Table of formation energy, maximum atomic spin moment and volume per atom for crystals of space group Cmmm

Below are the calculated formation energy, maximum atomic spin moment and volume per atom of 13 crystals of space group Cmmm. All values come from PBE calculations in VASP.

| crystal | formation energy (eV/atom) | max. spin moment of an atom (μB) | volume per atom (Å³) |
|---|---|---|---|
| MnMoO4 | −1.83 | 3.5 | 10.8 |
| La2YCr2Pb7 | −0.09 | 3.4 | 28.8 |
| RbKMn4As4 | −0.35 | 3.1 | 22.9 |
| ErNbO4 | −2.97 | 2.9 | 13.4 |
| Fe4Co3Pd | −0.01 | 2.8 | 12.1 |
| Lu4Fe13C4 | −0.09 | 2.2 | 13.0 |
| CoNiCu2 | 0.13 | 1.7 | 11.4 |
| YFe2ReSi2 | −0.46 | 1.5 | 15.0 |
| NbVSe4 | −0.60 | 1.4 | 22.6 |
| HfV2MoSe8 | −0.60 | 1.3 | 22.7 |
| Lu5Fe2B2C5 | −0.22 | 1.0 | 13.3 |
| Cr2SO9 | −0.92 | 0.3 | 11.9 |
| Sc5Cr2B2C5 | −0.33 | 0.0 | 12.2 |

Among these crystals, the volume per atom is largest for La2YCr2Pb7, at 28.8 Å³, and smallest for MnMoO4, at 10.8 Å³. For these crystals, the maximum atomic spin moment and the volume per atom appear unrelated. A mean volume per atom of 12.0 Å³ is found for the 3 crystals that contain oxygen, against 17.4 Å³ for the remaining ones.